# Shear modulus, bulk modulus and mean nearest-neighbour distance across crystals of space group Cm

For 9 crystals of space group Cm, we calculated the shear modulus, bulk modulus and mean nearest-neighbour distance with SevenNet-l3i5 in SevenNet, and the results are gathered in the table below. The mean atomic mass follows from the formula and does not depend on the calculations.

```
crystal       mean atomic mass (u)  shear modulus (GPa)  bulk modulus (GPa)  mean nearest-neighbour distance (Å)
RuTeS                           87                 23.7                  82                               2.4565
SiGe3Sn2                        81                 22.0                  58                               2.5057
ZrHfN2                          74                122.8                 252                               2.2469
TaNb2CN2                        68                157.6                 294                               2.2354
AlGa6As5P2                      63                 32.9                  65                               2.4283
Co4SiGe3                        60                 64.5                 156                               2.3764
Al3SbAsP                        51                 29.0                  62                               2.4666
Mg2Zn2Cd2SO5                    43                 28.4                  93                               2.0609
MgZnSi2GeO8                     27                 56.9                  96                               1.7255
```

Crystals with a higher shear modulus mostly have a higher bulk modulus as well, although this is a tendency rather than a strict rule. Not every pair follows this. Although AlGa6As5P2 has a higher shear modulus than Mg2Zn2Cd2SO5 (32.9 GPa against 28.4 GPa), its bulk modulus is lower (65 GPa against 93 GPa). Al3SbAsP and RuTeS form a further exception. The shear modulus of Al3SbAsP is higher (29.0 GPa against 23.7 GPa for RuTeS), while the bulk modulus of Al3SbAsP is lower, with 62 GPa against 82 GPa.